The table below lists the density of states near the Fermi level, Young's modulus and Debye temperature of 11 crystals of the Cu3Au type, all calculated with LDA in CP2K.

| crystal | DOS within 0.2 eV of the Fermi level (states/eV per atom) | Young's modulus (GPa) | elastic Debye temperature (K) |
|---|---|---|---|
| Ni3Ge | 0.562 | 275 | 497.6 |
| ZnNi3 | 1.030 | 207 | 434.5 |
| YAl3 | 0.288 | 163 | 527.4 |
| Ti3Hg | 1.181 | 143 | 326.6 |
| YGa3 | 0.428 | 115 | 325.3 |
| YIn3 | 0.431 | 84 | 237.8 |
| LaPb3 | 0.593 | 65 | 163.0 |
| La3Pb | 1.226 | 62 | 179.0 |
| La3Al | 1.193 | 57 | 203.0 |
| CaPb3 | 0.330 | 55 | 159.0 |
| CaTl3 | 0.526 | 43 | 140.7 |

There is a general tendency for the Debye temperature to be higher in crystals whose Young's modulus is higher. Exceptions exist. Take LaPb3: its Young's modulus, 65 GPa, is higher than that of La3Al, 57 GPa. Yet its Debye temperature, 163.0 K, is lower than that of La3Al, 203.0 K. The 3 crystals that contain lead have a mean Young's modulus of 61 GPa. The rest average 136 GPa. Consider the series YAl3 163 GPa, YGa3 115 GPa, YIn3 84 GPa, where one element moves down its group. Each step lowers the Young's modulus.